Calculations with AM05 in VASP were carried out for 12 crystals that contain carbon. The table gives the resulting density, density of states near the Fermi level and mean nearest-neighbour distance. The mean atomic mass is obtained from the composition and does not depend on the calculations.

```
crystal	structure	mean atomic mass (u)	density (g/cm³)	DOS within 0.2 eV of the Fermi level (states/eV per atom)	mean nearest-neighbour distance (Å)
Ge2SnC	R3m	69.0	5.88	0.1	2.1719
Li6CS	P-6m2	10.7	1.45	0.1	2.1633
Ta2VCN2	Amm2	75.5	11.51	0.2	1.9976
Ta2NbCN2	Pm	82.5	11.89	0.2	2.0816
Zr2Nb3C2N3	R3m	52.7	7.81	0.3	2.2209
TaSiC2	R3m	58.3	7.98	0.4	1.9541
Cd3Pb3B2C2	P-6m2	100.4	8.77	0.4	2.3870
Nb2VCN2	Amm2	46.1	7.52	0.5	2.1499
MgAlNi6C2	P4/mmm	42.7	6.74	0.5	2.0169
Mo2GeC	P6_3/mmc	69.1	8.85	0.6	2.2532
RuWCN	P6_3mc	77.7	12.71	0.6	2.0529
Zr3C	R-3c	71.4	6.45	0.9	2.2841
```

As a rule, the crystals whose mean atomic mass is higher are also those whose density is higher. The tendency is not without exceptions. The tendency does not hold for Ge2SnC and Nb2VCN2: with 69.0 u the mean atomic mass of Ge2SnC is higher than the 46.1 u of Nb2VCN2, while the density of Ge2SnC, 5.88 g/cm³, is lower than that of Nb2VCN2, 7.52 g/cm³. In the case of Ge2SnC and Nb2VCN2, the heavier atoms of Ge2SnC are more than offset by its volume per atom of 19.471 Å³, compared with 10.191 Å³. As a result, Ge2SnC is the less dense of the two. The tendency likewise fails for Zr3C relative to Zr2Nb3C2N3. With values of 71.4 u and 52.7 u, the mean atomic mass of Zr3C is higher, whereas its density (6.45 g/cm³) is lower than that of Zr2Nb3C2N3 (7.81 g/cm³). Density is the mean atomic mass divided by the volume per atom. The volume per atom of Zr3C is 18.401 Å³, against 11.207 Å³ for Zr2Nb3C2N3, and this difference outweighs the greater atomic mass of Zr3C. The mean density is 10.29 g/cm³ for the 5 crystals that contain nitrogen and 6.59 g/cm³ for all other crystals in the table. The highest density in the table belongs to RuWCN (12.71 g/cm³), the lowest to Li6CS (1.45 g/cm³).